Table of density and maximum atomic spin moment for crystals that contain selenium

Calculated with LDA in the unnamed code, the density and maximum atomic spin moment of 14 crystals that contain selenium are collected in the table below.

| crystal | density (g/cm³) | max. spin moment of an atom (μB) |
|---|---|---|
| FeCu3Se2S2 (Cmm2) | 5.349 | 2.4 |
| CsTiSeS (Pmm2) | 3.895 | 0.6 |
| RbTiSeS (Pmm2) | 3.424 | 0.7 |
| FeCu3Se4 (P-43m) | 6.120 | 2.5 |
| Re2TeSe2S (P3m1) | 9.840 | 0.0 |
| CsTiSeO (Pmm2) | 4.615 | 0.4 |
| Fe2CuSe4 (spinel) | 7.018 | 0.5 |
| Mn2SeO (I-4m2) | 6.992 | 2.5 |
| KTiSeS (Pmm2) | 2.919 | 0.7 |
| MnSe (rock salt) | 6.638 | 3.6 |
| V2CuSe4 (spinel) | 6.144 | 1.3 |
| TiVPb2Se6 (Pmm2) | 6.649 | 0.9 |
| Cr2CuSe4 (spinel) | 6.245 | 2.5 |
| Fe3Ni3Se8 (C2/m) | 7.620 | 0.7 |

In these data, density and maximum atomic spin moment do not appear to be related in any clear way. With 3.6 μB, MnSe has the largest maximum atomic spin moment listed, while Re2TeSe2S has the smallest at 0.0 μB. Maximum atomic spin moment averages 0.7 μB among the 5 crystals that contain titanium and 1.8 μB among the others. With almost equal density (7.018 g/cm³ for Fe2CuSe4, 6.992 g/cm³ for Mn2SeO), the two still differ clearly in maximum atomic spin moment: 0.5 μB and 2.5 μB. Volumes from LDA are usually slightly smaller than measured ones, which makes the densities slightly too high.